# Calculated change in volume per atom and distance to the site's neighbours for point defects in crystals that contain gallium

Let us work through a set of 10 point defects in crystals that contain gallium. Their change in volume per atom and distance to the site's neighbours were calculated with GPAW at the PBEsol+D3(BJ) level and are listed below.

```
crystal     crystal structure                                            defect  change in volume (%)  mean distance to neighbours (Å)
NaGaH4                   Cmcm                        Mg-doped, cell of 36 atoms                -2.246                           2.2247
Ga2AsP                    R3m                                          12.5% Si                -0.877                           2.3361
Al2Ga3InP6               Pmm2                                           16.7% S                -0.010                           2.3641
GaInP2                   P3m1                                            25% Cd                -0.749                           2.4747
Ga2In2SbP3               Amm2                                          16.7% Si                 0.315                           2.4821
AlGaIn2P4                  Pm                                            25% Si                 2.275                           2.4954
AlGa2AsP2                P3m1                        Mg-doped, cell of 24 atoms                 0.947                           2.5006
GaP               zinc blende                                          6.25% Se                 0.816                           2.5120
GaS                  P6_3/mmc                                            25% Hg                 0.806                           2.5375
Ga2TeSe                   R3m  25% Bi, −1.2% biaxial strain in the (0001) plane                 0.237                           2.6848
```

Now compare distance to the site's neighbours with change in volume per atom. On the whole, the crystals with a larger distance to the site's neighbours are also the ones whose change in volume per atom is larger. An exception appears with Ga2TeSe with 25% Bi and AlGaIn2P4 with 25% Si. Although Ga2TeSe with 25% Bi has the larger distance to the site's neighbours (2.6848 Å against 2.4954 Å), its change in volume per atom of 0.237 % is smaller than the 2.275 % of AlGaIn2P4 with 25% Si.